Calculated electron affinity and band gap for a set of films that contain tellurium

Listed below are 8 films that contain tellurium together with their electron affinity and band gap. These quantities were computed with r2SCAN, and the calculations were run in VASP 6.6.1. Structural relaxation preceded these calculations and was performed with PBEsol.

| crystal | crystal structure | film | electron affinity (eV) | band gap (eV) |
|---|---|---|---|---|
| Mg3TeSeS(100) | Imm2 | 6.4 Å | 2.980 | 2.7 |
| Sn2Sb2Te4Se(010) | Cm | 6.1 Å | 3.690 | 0.6 |
| YAgTe2(100) | P-42_1m | 6.9 Å | 3.949 | 1.7 |
| Ge4Te2SeS(010) | Cm | 10.0 Å | 4.075 | 0.8 |
| ZrGeTe4(110) | Cmc2_1 | 11.5 Å | 4.223 | 0.7 |
| HfPtSn2Te8(110) | – | 11 Å, Hf at the surface | 4.662 | 0.4 |
| PtSnTe4(110) | – | 11 Å, Pt at the surface | 4.804 | 0.2 |
| TeS2(10-11) | – | 10 Å, S at the surface | 5.093 | 0.5 |

- Of all the entries, Mg3TeSeS(100) shows the largest band gap (2.7 eV), while PtSnTe4(110) shows the smallest band gap (0.2 eV).
- The table shows a tendency for the electron affinity to decrease as the band gap increases, such that crystals with a larger band gap mostly have a smaller electron affinity.
- One deviation concerns Ge4Te2SeS(010) and Sn2Sb2Te4Se(010). The band gap is larger for Ge4Te2SeS(010), at 0.8 eV against 0.6 eV, but the electron affinity of Ge4Te2SeS(010), 4.075 eV, is larger than that of Sn2Sb2Te4Se(010), 3.690 eV.
- On average, the band gap is 0.4 eV for the 3 crystals that contain tin and 1.3 eV for the others.